GPAW 26.7.0 calculations with PBEsol gave the density of states near the Fermi level and mean nearest-neighbour distance of the 8 crystals with the cubic perovskite structure that contain sulfur in the table. The mean atomic mass follows directly from each formula and is not an output of the calculations.

| crystal | mean atomic mass (u) | DOS within 0.2 eV of the Fermi level (states/eV per atom) | mean nearest-neighbour distance (Å) |
|---|---|---|---|
| VPbS3 | 70.9 | 0.69 | 2.493 |
| TiPbS3 | 70.2 | 0.32 | 2.547 |
| KTaS3 | 63.2 | 0.36 | 2.606 |
| LaFeS3 | 58.2 | 0.77 | 2.444 |
| BaTiS3 | 56.3 | 0.25 | 2.580 |
| SrGeS3 | 51.3 | 0.47 | 2.575 |
| KNbS3 | 45.6 | 0.42 | 2.606 |
| ScFeS3 | 39.4 | 0.94 | 2.395 |

Crystals with a larger mean nearest-neighbour distance tend to have a lower density of states near the Fermi level. The tendency fails for KNbS3 compared with TiPbS3. Its mean nearest-neighbour distance is larger (2.606 Å against 2.547 Å), but its density of states near the Fermi level is higher (0.42 states/eV per atom against 0.32 states/eV per atom).